The table lists maximum atomic spin moment and gap between filled and empty levels for 10 point defects in crystals that contain nitrogen. All values were calculated with LDA in Quantum ESPRESSO 7.5. Before these calculations, each structure was relaxed with PBE.

```
crystal     crystal structure                                      defect  max. spin moment of an atom (μB)  gap between filled and empty levels (eV)
SiGeN2O                    Cm                Si vacancy, cell of 29 atoms                             0.586                                      0.17
YAl3Ga2N6                  Cm  Al vacancy (site 3 of 3), cell of 35 atoms                             0.468                                      0.02
YScAl4N6                   Cm                                     16.7% C                             0.394                                      0.00
Si2GeN4                    Pm                                     6.25% C                             0.366                                      0.09
AlN                  P6_3/mmc                   C-doped, cell of 32 atoms                             0.259                                      0.00
LiSi2N3                Cmc2_1                  Sb-doped, cell of 36 atoms                             0.231                                      0.16
ScAl2Ga3N6               P31m                                    16.7% Pb                             0.143                                      0.00
AlB2N3                     Cm   N vacancy (next to 2 B), cell of 29 atoms                             0.069                                      0.28
GaAlN2                   P3m1           Ga interstitial, cell of 37 atoms                             0.055                                      0.07
Si3N4                   I-43d                 N vacancy, cell of 27 atoms                             0.045                                      0.00
```

No clear trend links the gap between filled and empty levels to the maximum atomic spin moment here.